Data set of crystals that contain lead: band gaps

The table below gives band gaps for 10 crystals that contain lead, calculated with BLYP using VASP. All crystal structures were first relaxed with PBE, and the calculations were then done on those structures. The column with the mean atomic mass was not calculated. It is simply worked out from the chemical formula.

```
crystal      structure  mean atomic mass (u)  band gap (eV)
ZrTiPb2O6         I4mm                  64.9          2.313
ZrTiPb2O6       P4/mmm                  64.9          2.332
TiNbPb2O6       P4/mmm                  65.1          0.000
HfTiPb2O6       P4/mmm                  73.7          2.407
Pb5SeS4           R-3m                 124.3          0.558
Hg3Pb5Se4S4        R3m                 130.1          0.000
SnPbTe2           R-3m                 145.3          0.525
InPt5Pb         P4/mmm                 185.3          0.000
Pt5PbSb         P4/mmm                 186.3          0.000
TlPt5Pb         P4/mmm                 198.1          0.000
```

A nearly equal mean atomic mass does not mean a similar band gap. ZrTiPb2O6 (I4mm) has 64.9 u and 2.313 eV, TiNbPb2O6 has 65.1 u and 0.000 eV. The mean atomic mass and the band gap mostly move in opposite directions: a higher mean atomic mass usually comes with a smaller band gap. SnPbTe2 and TiNbPb2O6 are an example where the tendency fails: the mean atomic mass of SnPbTe2 is higher (145.3 u against 65.1 u), and still its band gap, 0.525 eV, is larger than the 0.000 eV found for TiNbPb2O6. Likewise, the mean atomic mass of HfTiPb2O6 (73.7 u) is higher than the mean atomic mass of ZrTiPb2O6 (I4mm) (64.9 u), whereas the band gap of HfTiPb2O6 (2.407 eV) is larger than that of ZrTiPb2O6 (I4mm) (2.313 eV). The 4 crystals that contain oxygen have a mean band gap of 1.763 eV. The others have a mean of 0.181 eV.